**Minimum direct gaps computed for crystals of space group P3m1 that contain germanium**

For 7 crystals of space group P3m1 that contain germanium, the minimum direct gaps were calculated at the WC level using Quantum ESPRESSO 7.5. The results are collected in the following table. The crystal structures were relaxed beforehand with PBEsol. The mean atomic mass follows from the formula alone and is not computed.

```
crystal    mean atomic mass (u)  minimum direct gap (eV)
Si3GeO8                   23.74                    4.808
SrGeCO                    47.06                    1.480
Si5Ge                     35.51                    1.326
Si2Ge                     42.93                    0.980
Ge2PbC3                   64.75                    0.692
SiGe                      50.36                    0.473
Ge2SnSe2S                 75.66                    0.198
```

In general, the higher the mean atomic mass, the smaller the minimum direct gap, although the trend is not strict. Compare SrGeCO and Si5Ge: the mean atomic mass is 47.06 u for SrGeCO and 35.51 u for Si5Ge, so SrGeCO has the higher mean atomic mass. Its minimum direct gap, however, is larger: 1.480 eV against 1.326 eV. At one end of the minimum direct gap range stands Si3GeO8 with 4.808 eV. At the other end stands Ge2SnSe2S with 0.198 eV.